### Minimum optical phonon frequency, density, basal-plane phonon-limited resistivity at 300 K and basal-plane product of resistivity and mean free path of crystals of two elements

To get a feel for how such data can be read, we start from a table of 11 crystals of two elements. Their minimum optical phonon frequency, density, basal-plane phonon-limited resistivity at 300 K and basal-plane product of resistivity and mean free path were calculated with PBEsol in the unnamed plane-wave code.

\begin{tabular}{lrrrr}
\hline
crystal & min. optical phonon at Γ (cm⁻¹) & density (g/cm³) & basal-plane phonon-limited resistivity at 300 K (μΩ cm) & basal-plane product of resistivity and mean free path (×10⁻¹⁶ Ω m²) \\
\hline
Sc2N (I4\_1/amd) & 202.50 & 3.704 & 87.1 & 15.060 \\
BaMg4 (I4/mmm) & 82.95 & 2.513 & 23.1 & 11.588 \\
RhO2 (rutile) & 148.15 & 7.295 & 9.4 & 10.690 \\
TiAl (P-3m1) & 123.28 & 3.781 & 34.3 & 8.377 \\
Ta2Mo3 (R-3m) & 154.78 & 13.354 & 5.2 & 8.243 \\
V3Pd2 (I4/mmm) & 102.64 & 8.931 & 17.9 & 7.684 \\
NbMo3 (P4/mmm) & 169.98 & 10.009 & 4.4 & 7.443 \\
AgPd3 (I4/mmm) & 138.09 & 11.801 & 11.4 & 7.271 \\
LiPt (WC type) & 203.95 & 12.441 & 3.2 & 7.249 \\
PdPt3 (I4/mmm) & 113.65 & 19.304 & 10.1 & 4.231 \\
Ta3Nb2 (I4/mmm) & 63.35 & 13.740 & 15.1 & 4.093 \\
\hline
\end{tabular}

As a rule of thumb for this table, a higher density mostly comes with a smaller basal-plane product of resistivity and mean free path, even if not every pair of crystals follows it. The comparison of Ta2Mo3 with NbMo3 goes against the trend. Although Ta2Mo3 has the higher density of the two, 13.354 g/cm³ rather than 10.009 g/cm³, its basal-plane product of resistivity and mean free path is larger: 8.243 ×10⁻¹⁶ Ω m² against 7.443 ×10⁻¹⁶ Ω m². Reading down the column, we find that the basal-plane product of resistivity and mean free path is largest for Sc2N, at 15.060 ×10⁻¹⁶ Ω m², and smallest for Ta3Nb2, at 4.093 ×10⁻¹⁶ Ω m².